The values in the table below are the minimum direct gaps of 6 crystals that contain magnesium, calculated with PBEsol using Quantum ESPRESSO. I should add that the structures used here had already been relaxed with r2SCAN. Unlike the other columns, the mean atomic mass was not calculated but simply taken from the formula.

```
crystal           mean atomic mass (u)  minimum direct gap (eV)
MgF2 (fluorite)                     21                     6.97
MgF2 (rutile)                       21                     7.03
YMg2NbO6 (Cc)                       33                     3.52
Mg4HfSiO8 (C2/m)                    31                     3.50
Mg5CdO6 (P4/mmm)                    27                     2.95
Mg5ZnO6 (P4/mmm)                    24                     3.75
```

- The minimum direct gap ranges from 2.95 eV for Mg5CdO6 up to 7.03 eV for MgF2 (rutile).
- The minimum direct gap tends to move opposite to the mean atomic mass, in the sense that crystals whose mean atomic mass is higher mostly have a smaller minimum direct gap.
- An example that does not follow the pattern is YMg2NbO6, whose mean atomic mass of 33 u exceeds the 27 u of Mg5CdO6, while the minimum direct gap of YMg2NbO6 (3.52 eV) is larger than that of Mg5CdO6 (2.95 eV).